## Point defects in crystals that contain antimony: change in volume per atom and distance to the site's neighbours

Please find below the change in volume per atom and distance to the site's neighbours of 11 point defects in crystals that contain antimony, which I calculated with MACE-MPA-0+D3(BJ) in MACE.

```
crystal       crystal structure                      defect  change in volume (%)  mean distance to neighbours (Å)
Al4Sb2AsP                    Pm  Si-doped, cell of 32 atoms                 -1.28                            2.418
GaAlSb2                   P-4m2  Si-doped, cell of 32 atoms                 -0.55                            2.610
AlGa4InSb6                 P3m1  Si-doped, cell of 36 atoms                 -0.39                            2.611
GaHgSbTe                    R3m                    6.25% Se                 -0.56                            2.666
Al4In4Sb5As3               P3m1                    8.33% Hg                 -0.15                            2.682
AlSb                zinc blende  As-doped, cell of 54 atoms                  0.16                            2.732
Al2Ga4InSb7                  Cm  Mg-doped, cell of 28 atoms                  1.04                            2.763
Al2GaSb3                   P3m1                      25% Hg                  2.79                            2.781
SbSI                       Pnma  Cl-doped, cell of 24 atoms                 -0.15                            2.795
AlIn2SbAs2                 Imm2                      10% Te                  1.48                            2.820
SbSeI                      Pnma                    8.33% Te                 -0.31                            2.909
```

The change in volume per atom and the distance to the site's neighbours tend to rise together: crystals with a larger change in volume per atom mostly show a larger distance to the site's neighbours. For Mg-doped Al2Ga4InSb7 and SbSeI with 8.33% Te the tendency is reversed. The change in volume per atom is 1.04 % for Mg-doped Al2Ga4InSb7 and -0.31 % for SbSeI with 8.33% Te, while the distance to the site's neighbours is 2.763 Å and 2.909 Å, so that the distance to the site's neighbours of Mg-doped Al2Ga4InSb7 is smaller despite its larger change in volume per atom. Of the crystals in the table, SbSeI with 8.33% Te has the largest distance to the site's neighbours, at 2.909 Å, and Si-doped Al4Sb2AsP has the smallest distance to the site's neighbours, at 2.418 Å.